Sheets that contain niobium: work function and density of states near the Fermi level

The following values are calculated, not measured: work function and density of states near the Fermi level for 18 sheets that contain niobium, obtained with PBE in CP2K. The crystal structures had been relaxed with PBE+D3(BJ) before these calculations.

| crystal | form | work function (eV) | DOS within 0.2 eV of the Fermi level (states/eV per atom) |
|---|---|---|---|
| NbSe2 | turned 180°, Se over Se | 5.556 | 0.87 |
| Nb3Se2S4 | single layer | 5.863 | 0.85 |
| NbS2 | 4 layers | 6.191 | 0.83 |
| NbCoTe2 | 2 layers | 4.380 | 0.79 |
| NbO2 | 3 layers | 7.478 | 0.68 |
| NbMoSe4 | 3 layers | 5.542 | 0.59 |
| NbWSe4 | single layer | 5.348 | 0.58 |
| NbMoS4 | single layer | 6.018 | 0.49 |
| NbSnS4 | 4 layers | 5.847 | 0.43 |
| Nb4FeSe8 | single layer | 5.477 | 0.42 |
| HfNbS4 | single layer | 5.439 | 0.41 |
| TaNbS2O2 | 2 layers | 6.104 | 0.41 |
| NbWTe4 | 2 layers | 4.628 | 0.39 |
| NbCrS4 | single layer | 5.998 | 0.35 |
| Nb2NiS5 | 2 layers | 5.540 | 0.22 |
| TaNbPdSe6 | single layer | 5.223 | 0.18 |
| NbSbS4 | 3 layers | 5.607 | 0.17 |
| ScNbS4 | 2 layers | 6.239 | 0.11 |

Of the crystals listed, NbSe2 has the highest density of states near the Fermi level, at 0.87 states/eV per atom, while ScNbS4 has the lowest, at 0.11 states/eV per atom. Within this table, knowing the density of states near the Fermi level of a crystal tells one little about its work function.